**A table of computed mean nearest-neighbour distance and surface energy for films that contain silicon**

We report the mean nearest-neighbour distance and surface energy of 13 films that contain silicon. All values were computed with CHGNet 0.3.0 in the chgnet package.

<table>
<tr><th>crystal</th><th>crystal structure</th><th>film</th><th>mean nearest-neighbour distance (Å)</th><th>surface energy (J/m²)</th></tr>
<tr><td>LiSiNO(100)</td><td>Pca2_1</td><td>5.2 Å</td><td>1.686</td><td>1.133</td></tr>
<tr><td>Si2GeN4(010)</td><td>P2_1/m</td><td>7.4 Å</td><td>1.720</td><td>1.896</td></tr>
<tr><td>SiGe6C(11-20)</td><td>P3m1</td><td>5.8 Å</td><td>2.230</td><td>0.289</td></tr>
<tr><td>Co2PdSi6(10-10)</td><td>P-3m1</td><td>13.1 Å</td><td>2.292</td><td>1.078</td></tr>
<tr><td>CoNiIrSi6(100)</td><td>Imm2</td><td>5.7 Å</td><td>2.295</td><td>0.877</td></tr>
<tr><td>Co2SiGe(100)</td><td>P2_1</td><td>4.5 Å</td><td>2.308</td><td>0.854</td></tr>
<tr><td>PtIrSiGe(010)</td><td>P2_1/m</td><td>3.6 Å</td><td>2.395</td><td>0.923</td></tr>
<tr><td>TiCoSi(10-10)</td><td>P-62m</td><td>20.6 Å</td><td>2.407</td><td>1.745</td></tr>
<tr><td>Si4GePb(11-20)</td><td>P3m1</td><td>6.1 Å</td><td>2.408</td><td>0.459</td></tr>
<tr><td>TiSi2(110)</td><td>Fddd</td><td>8.2 Å</td><td>2.474</td><td>1.292</td></tr>
<tr><td>NbReSi(10-10)</td><td>P-62m</td><td>11.8 Å</td><td>2.535</td><td>1.305</td></tr>
<tr><td>W2MoSi6(100)</td><td>C2/m</td><td>7.8 Å</td><td>2.549</td><td>0.623</td></tr>
<tr><td>Y2Sc2Si3(11-20)</td><td>P-6m2</td><td>4.7 Å</td><td>2.719</td><td>0.804</td></tr>
</table>

At 1.896 J/m², Si2GeN4(010) shows the highest surface energy of the set. SiGe6C(11-20) shows the lowest, with 0.289 J/m². Knowing the surface energy of a crystal here does not indicate its mean nearest-neighbour distance in any clear way.